## Elastic constant C33, transverse speed of sound, elastic constant C13 and c-axis product of resistivity and mean free path of crystals that contain scandium

The table lists elastic constant C33, transverse speed of sound, elastic constant C13 and c-axis product of resistivity and mean free path for 13 crystals that contain scandium, calculated with PBEsol in the unnamed plane-wave code.

```
crystal  structure  C33 (GPa)  transverse speed of sound (km/s)  C13 (GPa)  c-axis product of resistivity and mean free path (×10⁻¹⁶ Ω m²)
Y2Sc2O      P4/mmm      152.8                               3.2         61                                                            11.2
Sc2AlC2     I4/mmm      332.7                               5.3         64                                                            10.4
Sc3Sb2S      P-3m1      127.8                               3.0         64                                                            49.7
Sc2AsS        R-3m      160.5                               3.8         68                                                            13.2
ScTi5        P-62m      181.3                               3.3         69                                                            20.6
Sc2SeS        R-3m      152.2                               3.3         74                                                            29.4
Sc2AlGa     P4/mmm       97.7                               3.0         74                                                            19.4
ScSe     NiAs type      160.3                               3.2         74                                                            10.8
Sc2N      I4_1/amd      166.4                               4.6         77                                                            13.1
ScS      NiAs type      203.8                               4.3         84                                                             9.8
ScHfN2        R-3m      464.6                               4.5        131                                                            10.1
ScZrN2        R-3m      446.8                               5.4        133                                                            10.3
ScTiN2        R-3m      504.3                               6.2        135                                                             9.3
```

A higher elastic constant C33 generally goes with a smaller c-axis product of resistivity and mean free path, though not in every case. An exception: ScTi5 has a higher elastic constant C33 than Y2Sc2O (181.3 GPa, 152.8 GPa), while its c-axis product of resistivity and mean free path of 20.6 ×10⁻¹⁶ Ω m² is larger than the 11.2 ×10⁻¹⁶ Ω m² of Y2Sc2O.

Mean c-axis product of resistivity and mean free path: 25.5 ×10⁻¹⁶ Ω m² for the 4 crystals that contain sulfur, 12.8 ×10⁻¹⁶ Ω m² for the rest. C-axis product of resistivity and mean free path ranges from 9.3 ×10⁻¹⁶ Ω m² for ScTiN2 to 49.7 ×10⁻¹⁶ Ω m² for Sc3Sb2S. The elastic constant C33 of Y2Sc2O and Sc2SeS is almost equal, 152.8 GPa and 152.2 GPa. Their c-axis product of resistivity and mean free path differs clearly: 11.2 ×10⁻¹⁶ Ω m² against 29.4 ×10⁻¹⁶ Ω m².